### Point defects in crystals that contain magnesium: calculated outward shift of the neighbours, defect formation energy and maximum shift of a host atom

The table contains 12 point defects in crystals that contain magnesium. For each crystal it shows the outward shift of the neighbours, defect formation energy and maximum shift of a host atom, calculated with PBE+D3(BJ) in VASP.

| crystal | crystal structure | defect | mean outward shift of neighbours (Å) | defect formation energy (eV) | max. shift of a host atom (Å) |
|---|---|---|---|---|---|
| MgPbO2 | P4mm | Pb vacancy, cell of 31 atoms | 0.6 | 2.74 | 1.0 |
| MgSiO3 | R3c | Si vacancy, cell of 39 atoms | 0.2 | 13.30 | 0.3 |
| MgPb3I8 | P2/m | Pb vacancy (site 2 of 2), cell of 23 atoms | 0.0 | 3.39 | 0.2 |
| Mg3Cl5F | P3m1 | F vacancy, cell of 35 atoms | 0.1 | 6.34 | 0.1 |
| MgAl2SiO6 | P-3m1 | Mg-on-Si antisite, cell of 40 atoms | 0.2 | 2.29 | 0.2 |
| MgHgI4 | P2_1/m | I-on-Hg antisite, cell of 24 atoms | 0.2 | 1.31 | 0.9 |
| MgCl2 | R-3m | Mg vacancy, +2% biaxial strain in the (0001) plane, cell of 35 atoms | 0.0 | 1.97 | 0.1 |
| Mg3H4O5 | P-3m1 | H vacancy (site 2 of 2), cell of 47 atoms | −0.2 | 2.94 | 0.4 |
| Mg4H2O5 | P-3m1 | O vacancy (site 3 of 3), cell of 43 atoms | 0.0 | 6.96 | 0.0 |
| MgI2 | CdI2 type | Mg-on-I antisite, cell of 27 atoms | −0.6 | 8.49 | 0.7 |
| MgBr2 | CdI2 type | Mg vacancy, −0.5% biaxial strain in the (0001) plane, cell of 26 atoms | 0.0 | 1.22 | 0.0 |
| Mg3H4Se5 | P-3m1 | H vacancy (site 2 of 2), cell of 35 atoms | −0.3 | 0.87 | 0.6 |

The Si vacancy in MgSiO3 has the highest defect formation energy, 13.30 eV. The H vacancy in Mg3H4Se5 has the lowest, 0.87 eV. The maximum shift of a host atom does not follow the defect formation energy in any clear way for these crystals. Defect energies in this section are for neutral defects, with atoms exchanged with the pure elements.